**Effective hole mass, minimum direct gap and effective electron mass of crystals that contain selenium: calculated values**

This table contains 8 crystals that contain selenium. Their effective hole mass, minimum direct gap and effective electron mass were computed in VASP with PBE+rVV10L. Relaxation of the crystal structures was carried out earlier with PBE+D3(BJ). The mean atomic mass in the table is not a result of the calculations but follows from the formula.

\begin{tabular}{lrrrrr}
\hline
crystal & structure & hole mass (mₑ) & mean atomic mass (u) & minimum direct gap (eV) & electron mass (mₑ) \\
\hline
Bi3SbTe3Se3 & Pm & 0.1 & 136.84 & 0.3 & 0.109 \\
GaIn3Se3S & P3m1 & 0.1 & 85.39 & 0.4 & 0.080 \\
TeSe5 & C2 & 0.2 & 87.08 & 0.4 & 0.077 \\
Se5S & C2 & 0.3 & 71.15 & 0.7 & 0.143 \\
Sc3SbTe3Se3 & Pm & 0.3 & 87.63 & 0.9 & 0.826 \\
Se5O & C2 & 0.5 & 68.48 & 1.1 & 0.383 \\
MoSe2 & P6\_3/mmc & 0.9 & 84.63 & 1.5 & 0.511 \\
WMoTe2Se2 & P3m1 & 1.0 & 115.49 & 1.2 & 0.453 \\
\hline
\end{tabular}

Where the minimum direct gap is larger, the effective hole mass is mostly larger too. This tendency is not followed by MoSe2 and WMoTe2Se2. Although MoSe2 has the larger minimum direct gap (1.5 eV, compared with 1.2 eV for WMoTe2Se2), its effective hole mass of 0.9 mₑ is smaller than the 1.0 mₑ of WMoTe2Se2.